For 17 crystals of two elements, the Young's modulus and volume per atom were calculated with UPET 0.3.1 at the PET-MAD-S 1.6 level and are given in the table.

```json
[
  {"crystal": "KBr (CsCl type)", "Young's modulus (GPa)": 17.64, "volume per atom (Å³)": 31.638},
  {"crystal": "CsBr (CsCl type)", "Young's modulus (GPa)": 23.80, "volume per atom (Å³)": 40.434},
  {"crystal": "Bi7As (R3m)", "Young's modulus (GPa)": 34.90, "volume per atom (Å³)": 35.118},
  {"crystal": "PdTe2 (Pa-3)", "Young's modulus (GPa)": 43.40, "volume per atom (Å³)": 25.289},
  {"crystal": "Sn3Sb5 (P4mm)", "Young's modulus (GPa)": 45.48, "volume per atom (Å³)": 30.591},
  {"crystal": "Ag3Sn (Cu3Au type)", "Young's modulus (GPa)": 46.59, "volume per atom (Å³)": 18.994},
  {"crystal": "Zn2Ag3 (R-3m)", "Young's modulus (GPa)": 67.53, "volume per atom (Å³)": 16.232},
  {"crystal": "V4Au5 (I4/mmm)", "Young's modulus (GPa)": 70.70, "volume per atom (Å³)": 15.777},
  {"crystal": "Ge7C (Amm2)", "Young's modulus (GPa)": 104.25, "volume per atom (Å³)": 20.967},
  {"crystal": "TaP (P-62m)", "Young's modulus (GPa)": 137.36, "volume per atom (Å³)": 17.979},
  {"crystal": "AlPd (CsCl type)", "Young's modulus (GPa)": 147.27, "volume per atom (Å³)": 14.205},
  {"crystal": "V5Sn (Cmmm)", "Young's modulus (GPa)": 176.02, "volume per atom (Å³)": 14.524},
  {"crystal": "RuSb2 (Pnnm)", "Young's modulus (GPa)": 202.45, "volume per atom (Å³)": 21.558},
  {"crystal": "TaW3 (Fm-3m)", "Young's modulus (GPa)": 275.94, "volume per atom (Å³)": 16.371},
  {"crystal": "WP (I4_1md)", "Young's modulus (GPa)": 293.74, "volume per atom (Å³)": 14.449},
  {"crystal": "AlN (wurtzite)", "Young's modulus (GPa)": 311.37, "volume per atom (Å³)": 10.407},
  {"crystal": "Ru11W (R32)", "Young's modulus (GPa)": 355.97, "volume per atom (Å³)": 13.704}
]
```

There is a tendency for the volume per atom to be smaller in crystals whose Young's modulus is higher. RuSb2 has a higher Young's modulus than Zn2Ag3 (202.45 GPa against 67.53 GPa), but its volume per atom is larger (21.558 Å³ against 16.232 Å³). The 3 crystals that contain tungsten have a mean volume per atom of 14.841 Å³. For the others, the mean is 22.408 Å³.